## Computed bulk modulus, elastic constant C44 and elastic constant C33 for crystals of four elements

For 16 crystals of four elements, the table gives the bulk modulus, elastic constant C44 and elastic constant C33, all calculated in SevenNet at the SevenNet-l3i5 level. Some of these crystals exist only on paper, and calculations of this kind can't say whether all of them can be made.

| crystal | structure | bulk modulus (GPa) | C44 (GPa) | C33 (GPa) |
|---|---|---|---|---|
| CsKSn2Br6 | P4/mmm | 19 | 3.8 | 42 |
| Li3AgH4F8 | R-3m | 42 | 5.9 | 115 |
| MnZnTeO | P3m1 | 49 | 12.7 | 73 |
| Mg2SnPBr3 | P4/mmm | 52 | 18.1 | 106 |
| ScTiBi2O6 | R3 | 54 | 31.6 | 61 |
| In2AuPtGe2 | R-3m | 64 | 8.9 | 69 |
| Li2NbBiO6 | P4/m | 115 | 43.3 | 345 |
| MgCdSn2O6 | R3 | 132 | 42.9 | 176 |
| TiAl2PbO6 | P-3m1 | 144 | 78.3 | 291 |
| GaIn2BiO6 | R3 | 145 | 49.4 | 177 |
| Ba3TaRu2O9 | P4/mmm | 147 | 67.8 | 175 |
| NaYGe2O6 | P4/mmm | 176 | 107.4 | 290 |
| Co3NiSi3Ge | R3 | 204 | 57.5 | 296 |
| Hf2TiNbN4 | I-4m2 | 270 | 76.3 | 486 |
| TiTaVC3 | P3m1 | 281 | 191.4 | 440 |
| Zr3VMo2N6 | P3m1 | 295 | 78.3 | 576 |

Among these, Zr3VMo2N6 has the highest bulk modulus (295 GPa) and CsKSn2Br6 has the lowest bulk modulus (19 GPa). There is a general tendency here: the elastic constant C44 is mostly higher where the bulk modulus is higher. Co3NiSi3Ge doesn't follow this tendency: its bulk modulus is higher than that of TiAl2PbO6 (204 GPa against 144 GPa), yet its elastic constant C44 is lower (57.5 GPa against 78.3 GPa). On average, the bulk modulus is 68 GPa for the 3 crystals that contain tin and 153 GPa for the rest.